Here we collect 10 films that contain nickel and their net spin moment per atom and density of states near the Fermi level. Every value was calculated with PW91, using FLEUR. These calculations start from structures that had already been relaxed with PBE.

```
crystal	crystal structure	film	net moment per atom (μB)	DOS within 0.2 eV of the Fermi level (states/eV per atom)
Mn2Fe4Ni3(10-10)	–	10 Å, Mn at the surface	2.260	1.10
MnNi(110)	P4/mmm	10.4 Å	2.192	0.59
Fe2Ni(001)	I4/mmm	22.2 Å	1.929	0.87
Mn2Fe3Ni5(110)	–	9 Å, Mn at the surface	1.878	0.81
FeNi(110)	–	9 Å, Fe at the surface	1.685	0.85
Fe4Ni3Ru2(10-10)	–	10 Å, Ru at the surface	1.523	1.26
Fe3Ni3Pt2(111)	–	9 Å, Ni at the surface	1.450	1.00
MnInNi2(110)	Heusler	8.6 Å	1.123	0.66
Al2Fe3Ni5(110)	–	9 Å, Al at the surface	0.944	0.79
NiPt(101)	P4/mmm	17.4 Å	0.542	1.53
```

In terms of net spin moment per atom, NiPt(101) sits at the low end with 0.542 μB and Mn2Fe4Ni3(10-10) at the high end with 2.260 μB. In this table the net spin moment per atom and the density of states near the Fermi level do not seem to be related in any clear way.